This table holds calculated values, not measured ones: the density, volume per atom and maximum zone-centre phonon frequency without LO shift of 12 crystals that contain rhenium, obtained with PET-OMAD-S in UPET.

| crystal | structure | density (g/cm³) | volume per atom (Å³) | max. phonon at Γ, no LO shift (cm⁻¹) |
|---|---|---|---|---|
| AgRe2 | Fmmm | 17.236 | 15.42 | 206.28 |
| Re3Sn | Pm-3n | 17.839 | 15.76 | 218.38 |
| LuRe6Sn6 | P6/mmm | 13.917 | 18.40 | 228.46 |
| ReMo | Cmm2 | 15.634 | 14.98 | 236.58 |
| TiRe | CsCl type | 13.262 | 14.65 | 277.67 |
| Re5As4 | I4/m | 13.687 | 16.59 | 283.49 |
| ReC2 | P6_3/mmc | 12.666 | 9.19 | 690.01 |
| Re3WB8 | Imm2 | 12.652 | 9.07 | 769.18 |
| Re2MoO9 | Cmmm | 5.797 | 14.62 | 854.31 |
| ReW2TeO12 | Pmmm | 6.435 | 14.09 | 939.36 |
| Re3MoO12 | Im-3m | 6.620 | 13.27 | 952.75 |
| ReW3O12 | Amm2 | 7.046 | 13.69 | 1005.08 |

Crystals with a higher density mostly have a lower maximum zone-centre phonon frequency without LO shift. The tendency does not hold for ReW3O12 and Re2MoO9. The density of ReW3O12 is 7.046 g/cm³ and that of Re2MoO9 is 5.797 g/cm³, but the maximum zone-centre phonon frequency without LO shift of ReW3O12, 1005.08 cm⁻¹, is higher than the 854.31 cm⁻¹ of Re2MoO9. Of all the crystals here, Re3Sn has the highest density (17.839 g/cm³), while Re2MoO9 has the lowest (5.797 g/cm³).